Exercise: band gap, electron affinity, mean nearest-neighbour distance and ionisation energy across sheets that contain gallium

Using GPAW with PBE, band gap, electron affinity, mean nearest-neighbour distance and ionisation energy were computed for 8 sheets that contain gallium, and these values make up the table below.

| crystal | band gap (eV) | electron affinity (eV) | mean nearest-neighbour distance (Å) | ionisation energy (eV) |
|---|---|---|---|---|
| Ga2In4Se3S3 | 1.51 | 4.537 | 2.5196 | 6.051 |
| AlGa2Se2S | 2.18 | 3.771 | 2.4126 | 5.956 |
| Ga3SeS2 | 2.12 | 3.825 | 2.3931 | 5.949 |
| Ga7InSe5S3 | 1.77 | 4.166 | 2.4453 | 5.939 |
| Ga3Te2S | 1.75 | 3.752 | 2.4916 | 5.500 |
| GaAuBr4 | 0.69 | 4.798 | 2.6155 | 5.490 |
| GaGeBiSe4 | 0.57 | 4.760 | 2.6365 | 5.331 |
| AlGa5Te5Se | 1.38 | 3.837 | 2.5578 | 5.215 |

Reading down the column, GaAuBr4 has the largest electron affinity, 4.798 eV, and Ga3Te2S the smallest, 3.752 eV. If the rows are compared pairwise, the one with the larger electron affinity usually has the smaller band gap. Compare Ga3SeS2 with Ga3Te2S. With 3.825 eV against 3.752 eV, Ga3SeS2 has the larger electron affinity, and still its band gap is larger: 2.12 eV against 1.75 eV. If only the 5 crystals that contain sulfur are taken, the mean electron affinity is 4.010 eV. Without them it is 4.465 eV.